We calculated density of states near the Fermi level and work function for 18 films with (001) faces with LDA in GPAW 26.7.0, and the results are collected in the table below. We did not relax the structures in this step. That had already been done with PBEsol.

```
crystal,crystal structure,film,DOS within 0.2 eV of the Fermi level (states/eV per atom),work function (eV)
HfC(001),rock salt,11.5 Å,0.151,4.49
HfSnSe4(001),I4_1/a,13.7 Å,0.256,5.95
NbC(001),rock salt,4.4 Å,0.377,3.73
Ga2Cu(001),P4/mmm,11.5 Å,0.386,4.99
Al(001),fcc,18.1 Å,0.394,4.28
Li(001),fcc,19.4 Å,0.422,2.97
TiTa2N3(001),I4/mmm,19.5 Å,0.434,3.32
NbWSi4(001),–,"12 Å, Si at the surface",0.439,4.46
Ba3AgPt2Si3(001),–,"10 Å, Ag at the surface",0.461,3.21
Sn(001),–,"9 Å, Sn at the surface",0.538,4.13
MnAlGe(001),P4/nmm,5.8 Å,0.539,4.78
Sn9As2(001),–,"9 Å, As at the surface",0.624,4.42
TiSi2(001),Fddd,8.5 Å,0.743,3.94
LiCoAs(001),P4/nmm,18.2 Å,0.761,2.97
Nb3Au2(001),I4/mmm,22.7 Å,0.775,5.11
TiCuRu(001),–,"9 Å, Ru at the surface",0.802,4.76
TiRu2WGe2(001),–,"12 Å, W at the surface",0.812,4.43
TiAl2(001),Cmcm,9.4 Å,0.821,4.37
```

We could not find any clear link between work function and density of states near the Fermi level in these results.